**A table of effective hole mass and elastic constant C33 for crystals that contain potassium**

Here we have 6 crystals that contain potassium, and for each one the effective hole mass and elastic constant C33 were calculated with LDA, using CP2K 2026.2.

| crystal | structure | hole mass (mₑ) | C33 (GPa) |
|---|---|---|---|
| RbKSn2O3 | R-3m | 0.14 | 66.6 |
| RbKIBr | R3m | 1.11 | 22.5 |
| KScTe2 | R-3m | 0.25 | 59.9 |
| KTlBr2 | P-3m1 | 0.84 | 36.6 |
| KYMgN2 | P-4m2 | 2.11 | 59.4 |
| KInSe2 | I4/mcm | 0.72 | 84.5 |

If you sort by effective hole mass, the elastic constants C33 tend to drop as you go, so a larger effective hole mass mostly goes with a lower elastic constant C33. The tendency does not hold for every pair. KYMgN2 has the larger effective hole mass (2.11 mₑ against 1.11 mₑ for RbKIBr), yet its elastic constant C33 of 59.4 GPa is higher than that of RbKIBr, at 22.5 GPa. Of all the crystals here, the elastic constant C33 is highest for KInSe2 (84.5 GPa) and lowest for RbKIBr (22.5 GPa). Calculations like these can't show whether every one of these crystals can be made, and some are known only on paper.